### Crystals that contain cobalt and their net spin moment per atom, elastic constant C44, elastic constant C12 and elastic constant C11

Below you'll find 6 crystals that contain cobalt with their net spin moment per atom, elastic constant C44, elastic constant C12 and elastic constant C11. These are calculated values. The method was PBEsol, run in VASP.

```
crystal,net moment per atom (μB),C44 (GPa),C12 (GPa),C11 (GPa)
Co7Pt (Fm-3m),1.48,160,188.2,320.30
ZnCo (CsCl type),0.31,143,169.0,212.49
CoNiPd (I4mm),0.92,132,102.1,380.81
Co3Ge (Cu3Au type),0.70,109,108.1,227.77
Ta2CoMo (Heusler),0.23,95,167.3,370.82
CdCoAs (P4/nmm),0.23,27,81.5,161.20
```

Crystals with a higher elastic constant C44 mostly have a larger net spin moment per atom as well. It is a tendency, not a strict rule. ZnCo and CoNiPd go against this. ZnCo has the higher elastic constant C44, 143 GPa against 132 GPa. Yet its net spin moment per atom is smaller, 0.31 μB against 0.92 μB.